For 7 crystals of space group Cmmm that contain carbon, the lattice parameter c, density of states near the Fermi level and lattice parameter b were calculated with LDA, using SIESTA 5.4.2, and are listed in the table.

| crystal | c (Å) | DOS within 0.2 eV of the Fermi level (states/eV per atom) | b (Å) |
|---|---|---|---|
| Ta4CN3 | 3.101 | 0.3 | 8.752 |
| Ti4CN3 | 2.970 | 0.3 | 8.413 |
| V4CN3 | 2.880 | 0.7 | 8.148 |
| Hf4CN3 | 3.180 | 0.3 | 8.992 |
| Hf4CN | 3.249 | 0.5 | 7.481 |
| Hf3TiC4 | 3.192 | 0.1 | 9.014 |
| Nb4CN3 | 3.111 | 0.4 | 8.783 |

As a rule, the density of states near the Fermi level is lower where the lattice parameter b is larger, though the trend is not strict. Compare Nb4CN3 with Ti4CN3: the lattice parameter b is 8.783 Å for Nb4CN3 and 8.413 Å for Ti4CN3, so Nb4CN3 has the larger lattice parameter b. Its density of states near the Fermi level, however, is higher, 0.4 states/eV per atom against 0.3 states/eV per atom. Consider V4CN3 8.148 Å, Nb4CN3 8.783 Å, Ta4CN3 8.752 Å. A single element moves down its group, yet the lattice parameter b does not change in one direction only. The lattice parameter b ranges from 7.481 Å for Hf4CN to 9.014 Å for Hf3TiC4.